Computed maximum atomic spin moment, maximum shift of a host atom and maximum gap near the Fermi level of oxygen vacancies

The table lists the maximum atomic spin moment, maximum shift of a host atom and maximum gap near the Fermi level of 8 oxygen vacancies, calculated with r2SCAN in the unnamed code.

\begin{tabular}{lrrrrr}
\hline
crystal & crystal structure & defect & max. spin moment of an atom (μB) & max. shift of a host atom (Å) & max. gap near the Fermi level (eV) \\
\hline
CoMoTeO6 & – & O vacancy (1-fold site), sheet, cell of 35 atoms & 2.638 & 3.2 & 1.071 \\
HfVO4 & P2\_1 & O vacancy (site 4 of 4), cell of 23 atoms & 1.431 & 0.3 & 1.264 \\
SrRuTeO6 & P312 & O vacancy, cell of 26 atoms & 1.273 & 0.2 & 0.555 \\
MnAl2O4 & spinel & O vacancy, cell of 55 atoms & 4.004 & 0.3 & 2.626 \\
MnSnO3 & R-3 & O vacancy, cell of 39 atoms & 4.168 & 0.3 & 1.447 \\
MnCr2O4 & spinel & O vacancy (site 2 of 2), cell of 27 atoms & 4.016 & 0.3 & 1.672 \\
MnHO2 & P2\_1/c & O vacancy (3-fold site), cell of 31 atoms & 3.782 & 0.6 & 0.889 \\
VSeO4 & P2\_1/c & O vacancy (next to 1 Se and 2 V), cell of 47 atoms & 0.717 & 0.2 & 0.893 \\
\hline
\end{tabular}

Of all entries, the O vacancy in MnAl2O4 reaches the largest maximum gap near the Fermi level (2.626 eV), while the O vacancy in SrRuTeO6 stays at the smallest (0.555 eV). Crystals with a larger maximum atomic spin moment mostly have a larger maximum gap near the Fermi level as well. The O vacancy in MnSnO3 breaks the pattern relative to the O vacancy in MnAl2O4. Its maximum atomic spin moment is larger (4.168 μB against 4.004 μB), and still its maximum gap near the Fermi level is smaller (1.447 eV against 2.626 eV). The maximum atomic spin moment barely separates the O vacancy in MnAl2O4 (4.004 μB) from the O vacancy in MnCr2O4 (4.016 μB), while the maximum gap near the Fermi level does: 2.626 eV against 1.672 eV.